Films that contain oxygen and their surface energy, electron affinity and minimum direct gap

The table below lists the surface energy, electron affinity and minimum direct gap of 8 films that contain oxygen, as calculated with PBE+D3 in SIESTA.

```
crystal	crystal structure	film	surface energy (J/m²)	electron affinity (eV)	minimum direct gap (eV)
ZnSnO3(100)	C2/m	12.6 Å	0.973	5.638	0.505
CdO(110)	zinc blende	7.2 Å	1.038	4.928	0.761
SnSiO4(010)	Cmmm	9.7 Å	1.495	6.035	0.988
ZnO(10-10)	wurtzite	11.2 Å	1.365	4.790	1.106
GeO2(0001)	P3_221	7.6 Å	1.054	5.679	2.458
SiO2(0001)	P3_121	5.4 Å	2.541	4.891	3.562
MgO(001)	rock salt	16.8 Å	1.410	1.090	4.000
La2O3(0001)	P-3m1	18.1 Å	1.033	1.478	4.014
```

In general, a larger electron affinity goes together with a smaller minimum direct gap. SnSiO4(010) and ZnSnO3(100) form an exception: with electron affinity values of 6.035 eV and 5.638 eV, the minimum direct gap of SnSiO4(010) (0.988 eV) is larger than that of ZnSnO3(100) (0.505 eV). La2O3(0001) shows the largest minimum direct gap in the table (4.014 eV), while the smallest belongs to ZnSnO3(100) (0.505 eV). The electron affinity of CdO(110), 4.928 eV, lies close to that of SiO2(0001), 4.891 eV. The minimum direct gap, however, is 0.761 eV for CdO(110) and 3.562 eV for SiO2(0001).